# Films with (010) faces: electron affinity, minimum direct gap and ionisation energy

We calculated the electron affinity, minimum direct gap and ionisation energy of 9 films with (010) faces with LDA, using CP2K, and collected the results in the table below. Before the calculations, each structure was relaxed with PBEsol.

```
crystal	crystal structure	film	electron affinity (eV)	minimum direct gap (eV)	ionisation energy (eV)
GaHO2(010)	Pnma	7.4 Å	4.52	2.5	7.0
MgSiN2(010)	Pna2_1	12.9 Å	2.89	3.2	5.9
LaYSc2O6(010)	Cm	3.5 Å	2.71	2.9	5.5
Al2In2As3P(010)	Cm	8.2 Å	4.17	1.4	5.3
Ga3In2As3P2(010)	Imm2	8.1 Å	4.22	0.9	5.0
ScIn2Cu3O6(010)	C2/m	9.8 Å	4.18	0.6	4.8
Si4GeSn(010)	Imm2	6.0 Å, H-capped	3.43	1.1	4.5
NaSc2AgO4(010)	C2/m	4.8 Å	2.67	1.5	4.2
CaAgSb(010)	Pnma	9.1 Å	3.65	0.3	4.0
```

Crystals with a larger minimum direct gap tend to have a higher ionisation energy as well. Compare NaSc2AgO4(010) and Ga3In2As3P2(010). The minimum direct gap is 1.5 eV for NaSc2AgO4(010) and 0.9 eV for Ga3In2As3P2(010), so NaSc2AgO4(010) has the larger minimum direct gap. Still, its ionisation energy of 4.2 eV is lower than the 5.0 eV of Ga3In2As3P2(010). The mean minimum direct gap is 1.0 eV among the 3 crystals that contain indium and 1.9 eV among the others.